This section turns to 11 point defects in crystals that contain silicon, whose maximum atomic spin moment and gap between filled and empty levels were computed with PBE as implemented in the unnamed code and are listed in the table that follows.

| crystal | crystal structure | defect | max. spin moment of an atom (μB) | gap between filled and empty levels (eV) |
|---|---|---|---|---|
| Ce2SiSnO8 | I-4m2 | Cu interstitial, cell of 37 atoms | 0.28 | 0.000 |
| SiGeSnN4 | P2_1/m | 25% B | 0.21 | 0.000 |
| Si7Ge4Sn | Cm | Ge vacancy (site 1 of 4), cell of 23 atoms | 0.01 | 0.000 |
| Si2GeN4 | I-42d | Si vacancy, cell of 27 atoms | 0.45 | 0.000 |
| Mg2SiO4 | spinel | Mg vacancy, cell of 55 atoms | 0.17 | 0.000 |
| Si2GeO6 | C2 | 25% Ga | 0.18 | 0.038 |
| LuScSi2O7 | C2 | Si vacancy, cell of 32 atoms | 0.82 | 0.126 |
| HfSi5N8 | Pm | Bi-doped, cell of 42 atoms | 0.18 | 0.184 |
| Hf2SiSnO8 | I-4m2 | Si vacancy, cell of 47 atoms | 0.67 | 0.358 |
| SiO2 | Imma | Si vacancy, cell of 35 atoms | 0.70 | 0.390 |
| YScSi2O7 | C2 | Fe-doped, cell of 33 atoms | 2.70 | 0.722 |

The 4 crystals that contain germanium have a mean gap between filled and empty levels of 0.009 eV, while the remaining ones have a mean of 0.254 eV. In most cases, a crystal whose maximum atomic spin moment is larger than that of another also has the larger gap between filled and empty levels of the two, though some pairs depart from this pattern. An exception can be seen in the Si vacancy in Si2GeN4 compared with Bi-doped HfSi5N8, since the Si vacancy in Si2GeN4 has a larger maximum atomic spin moment (0.45 μB as opposed to 0.18 μB) but a smaller gap between filled and empty levels (0.000 eV as opposed to 0.184 eV).